Calculated change in volume per atom and distance to the site's neighbours for point defects in crystals that contain sulfur

This table holds calculated change in volume per atom and distance to the site's neighbours for 7 point defects in crystals that contain sulfur. The calculations used PBE+D3(BJ) and were run in VASP.

| crystal | crystal structure | defect | change in volume (%) | mean distance to neighbours (Å) |
|---|---|---|---|---|
| MoTeS | P-3m1 | As-doped, −0.8% biaxial strain in the (0001) plane, cell of 24 atoms | -0.7 | 2.52 |
| MoSeS | Cm | As-doped, cell of 24 atoms | -0.5 | 2.52 |
| ZrHf2S6 | P-3m1 | P-doped, cell of 36 atoms | -1.3 | 2.56 |
| Mo2Se3S | P3m1 | 12.5% In, −0.75% biaxial strain in the (0001) plane | 1.7 | 2.71 |
| GaIn3Se2S2 | P3m1 | 8.33% Pb | 1.5 | 2.78 |
| HfSeS | P3m1 | Br-doped, cell of 27 atoms | 1.0 | 2.78 |
| CrMoSe2S2 | P3m1 | 25% I | 2.9 | 2.83 |

Where the change in volume per atom is larger, the distance to the site's neighbours is mostly larger too. Against this trend, As-doped MoSeS has a distance to the site's neighbours of 2.52 Å, which is smaller than the 2.56 Å of P-doped ZrHf2S6, although its change in volume per atom of -0.5 % is larger than the -1.3 % of P-doped ZrHf2S6.